For 6 crystals that contain cobalt, the degree of spin polarisation near the Fermi level, net spin moment per atom and density of states near the Fermi level were calculated with optB88-vdW using SIESTA, and the results are given below. The geometries are those obtained from an earlier relaxation with r2SCAN. Unlike the other columns, the mean atomic mass is determined by the composition alone and does not come from the calculations.

```
crystal    structure  degree of spin polarisation (%)  mean atomic mass (u)  net moment per atom (μB)  DOS within 0.2 eV of the Fermi level (states/eV per atom)
CrCo2Se4        C2/m                               16                  69.4                      0.54                                                      0.505
MnCo2Se4        C2/m                               22                  69.8                      0.65                                                      0.559
FeCo2Se4        C2/m                               27                  69.9                      0.40                                                      0.717
CoBiO3           R3m                               70                  63.2                      0.29                                                      0.723
Fe2CoSn        F-43m                               28                  72.3                      1.36                                                      0.725
CoPt3     Cu3Au type                               42                 161.0                      0.70                                                      1.484
```

Among the listed crystals, the degree of spin polarisation near the Fermi level of CoBiO3 is highest and that of CrCo2Se4 is lowest, with 70 % and 16 % respectively. Crystals with a higher density of states near the Fermi level tend to have a higher degree of spin polarisation near the Fermi level as well. An exception to this tendency is Fe2CoSn: its density of states near the Fermi level is higher than that of CoBiO3 (0.725 states/eV per atom against 0.723 states/eV per atom), yet its degree of spin polarisation near the Fermi level is lower (28 % against 70 %).